This table holds calculated mean nearest-neighbour distance, minimum direct gap and surface energy for 17 films with (100) faces, obtained with PBE in GPAW.

| crystal | crystal structure | film | mean nearest-neighbour distance (Å) | minimum direct gap (eV) | surface energy (J/m²) |
|---|---|---|---|---|---|
| CaPbB4C4(100) | I422 | 5.4 Å | 1.68 | 0.749 | 1.9 |
| Al5AsP4(100) | I-4 | 13.2 Å | 2.37 | 0.973 | 1.5 |
| ScAlN2(100) | C2/m | 19.7 Å | 2.09 | 1.037 | 1.0 |
| ZrHfO4(100) | Pmmn | 7.2 Å | 2.02 | 3.639 | 0.9 |
| GeSnO4(100) | P-42_1m | 9.3 Å | 1.92 | 1.509 | 0.9 |
| Si3Ge2C(100) | Imm2 | 3.6 Å | 2.00 | 1.254 | 0.8 |
| ZrGeO4(100) | I-4m2 | 3.9 Å | 1.88 | 3.260 | 0.7 |
| AlGa2As3(100) | I-4m2 | 8.1 Å | 2.47 | 1.328 | 0.6 |
| Al4GaAs5(100) | Imm2 | 4.1 Å | 2.42 | 1.902 | 0.6 |
| NaBiS2(100) | Fdd2 | 10.2 Å | 2.68 | 1.077 | 0.5 |
| Ga3Sb2As(100) | Imm2 | 8.6 Å | 2.55 | 0.960 | 0.5 |
| AlIn2SbAs2(100) | Imm2 | 8.7 Å | 2.60 | 0.909 | 0.4 |
| GaIn2SbAs2(100) | Imm2 | 8.8 Å | 2.59 | 0.867 | 0.4 |
| Na3Ag2Cl5(100) | C2/m | 11.5 Å | 2.64 | 2.352 | 0.4 |
| ZnCd4Te5(100) | Imm2 | 9.2 Å | 2.74 | 1.430 | 0.2 |
| CsRbGa2S4(100) | C2 | 17.7 Å | 2.60 | 2.589 | 0.2 |
| BiSbSe3(100) | Pnma | 11.6 Å | 2.72 | 1.063 | 0.0 |

Where the surface energy was higher, the mean nearest-neighbour distance was usually smaller. This did not hold for Al5AsP4(100) and ZrGeO4(100). Al5AsP4(100) had a higher surface energy (1.5 J/m², against 0.7 J/m² for ZrGeO4(100)), and yet its mean nearest-neighbour distance was larger: 2.37 Å against 1.88 Å.